### Computed electron affinity and minimum direct gap for films that contain indium

The table lists the electron affinity and minimum direct gap of 9 films that contain indium, as calculated with HSE06 in VASP. Structural relaxation had been carried out separately, with PBEsol, prior to these calculations.

| crystal | crystal structure | film | electron affinity (eV) | minimum direct gap (eV) |
|---|---|---|---|---|
| In3As2P(11-20) | P3m1 | 4.3 Å | 3.3 | 2.35 |
| InP(10-10) | wurtzite | 7.2 Å | 3.6 | 1.92 |
| InSb(10-10) | wurtzite | 12.0 Å | 3.7 | 1.20 |
| In3SbAsP(010) | Imm2 | 10.9 Å | 3.8 | 1.19 |
| InTlTe2(101) | I4/mcm | 10.8 Å | 3.9 | 1.51 |
| InAs(11-20) | wurtzite | 12.9 Å | 4.0 | 1.37 |
| GaIn2N3(11-20) | P3m1 | 6.8 Å | 4.3 | 1.74 |
| In2O3(0001) | R-3c | 9.7 Å | 4.7 | 2.87 |
| Ga4InP5(11-20) | R3m | 5.9 Å | 4.7 | 1.29 |

Across the table, the minimum direct gap shows no clear dependence on the electron affinity. Among the listed crystals, 3 contain arsenic. Their mean electron affinity is 3.7 eV, compared with 4.2 eV for the rest.